### Ionisation energy and mean nearest-neighbour distance for a set of films with (100) faces that contain selenium

The table lists the ionisation energy and mean nearest-neighbour distance of 9 films with (100) faces that contain selenium. All values were calculated with HSE06 in the unnamed plane-wave code.

```
crystal          crystal structure    film  ionisation energy (eV)  mean nearest-neighbour distance (Å)
Mg2ZnCdSe4(100)              I-42m  11.8 Å                   6.651                                 2.45
Mg2CdSeS2(100)              Cmc2_1  18.5 Å                   6.780                                 2.46
Zn4CdTeSe4(100)               Imm2   8.2 Å                   5.983                                 2.46
SrAlGaSe4(100)              P4/nbm  15.3 Å                   6.699                                 2.52
Zn4CdTe4Se(100)               Imm2   4.3 Å                   6.010                                 2.53
CdHg2Se2S(100)              Cmc2_1  12.8 Å                   6.164                                 2.58
Cd4HgTe4Se(100)               Imm2   4.5 Å                   5.870                                 2.70
Pb7Se2S5(100)                 C2/m   8.2 Å                   5.081                                 2.73
Ba2HfSe4(100)               I4/mmm   7.7 Å                   4.670                                 2.78
```

- The ionisation energy largely runs against the mean nearest-neighbour distance. Crystals with a larger mean nearest-neighbour distance mostly show a lower ionisation energy.
- CdHg2Se2S(100) and Zn4CdTeSe4(100) go against this trend. The mean nearest-neighbour distance of CdHg2Se2S(100) is larger (2.58 Å against 2.46 Å). Yet its ionisation energy is higher: 6.164 eV against 5.983 eV.
- The largest mean nearest-neighbour distance in the table belongs to Ba2HfSe4(100) (2.78 Å). The smallest mean nearest-neighbour distance belongs to Mg2ZnCdSe4(100) (2.45 Å).